The table that follows gathers 10 crystals of the Cu3Au type together with their net spin moment per atom and mean nearest-neighbour distance. The values are not measured but calculated, with revTPSS as implemented in VASP.

| crystal | net moment per atom (μB) | mean nearest-neighbour distance (Å) |
|---|---|---|
| FeNi3 | 1.21 | 2.4665 |
| MnNi3 | 1.23 | 2.4829 |
| Fe3Si | 1.57 | 2.4986 |
| Fe3Ge | 1.60 | 2.5356 |
| Ni3Pt | 0.64 | 2.5452 |
| GaFe3 | 1.75 | 2.5477 |
| Fe3As | 1.95 | 2.5801 |
| Fe3Sn | 1.76 | 2.6609 |
| MnPt3 | 1.07 | 2.7414 |
| MnAu3 | 1.12 | 2.8637 |

For these crystals, mean nearest-neighbour distance and net spin moment per atom seem to vary independently of one another. I find Ni3Pt and GaFe3 almost equal in mean nearest-neighbour distance (2.5452 Å and 2.5477 Å), yet far apart in net spin moment per atom (0.64 μB and 1.75 μB).